We consider 11 films with (10-10) faces. Their density of states near the Fermi level, work function and maximum atomic spin moment were calculated at the PBE level with VASP 6.6.1 and are listed in the table. The crystal structures had been relaxed with PBEsol before these calculations.

| crystal | crystal structure | film | DOS within 0.2 eV of the Fermi level (states/eV per atom) | work function (eV) | max. spin moment of an atom (μB) |
|---|---|---|---|---|---|
| Ta4V2C3(10-10) | – | 8 Å, V at the surface | 0.70 | 3.352 | 1.2 |
| AlCo(10-10) | R-3m | 6.2 Å | 0.96 | 4.283 | 1.0 |
| TaCrC2(10-10) | R-3m | 5.3 Å | 0.50 | 4.412 | 0.8 |
| CrPdSiSb(10-10) | – | 7 Å, Si at the surface | 0.62 | 4.418 | 3.1 |
| FeGe(10-10) | – | 7 Å, Ge at the surface | 0.82 | 4.468 | 2.2 |
| Mn3CrTe4(10-10) | P-3m1 | 7.1 Å | 0.70 | 4.492 | 3.7 |
| Fe3TeSe2(10-10) | – | 10 Å, Te at the surface | 1.11 | 4.551 | 2.0 |
| MnNiTe2(10-10) | P-3m1 | 13.9 Å | 0.53 | 4.616 | 3.6 |
| CoPd(10-10) | R-3m | 6.1 Å | 1.19 | 4.816 | 2.0 |
| CrPdSbP(10-10) | – | 7 Å, P at the surface | 0.57 | 4.840 | 2.7 |
| FeSe(10-10) | – | 10 Å, Se at the surface | 1.07 | 4.904 | 2.2 |

No systematic connection between the density of states near the Fermi level and the work function is apparent in these results. Averaged over the 4 crystals that contain chromium, the density of states near the Fermi level is 0.60 states/eV per atom. For the remaining crystals, the average is 0.91 states/eV per atom. Of all entries, CoPd(10-10) shows the highest density of states near the Fermi level and TaCrC2(10-10) the lowest, at 1.19 states/eV per atom and 0.50 states/eV per atom respectively.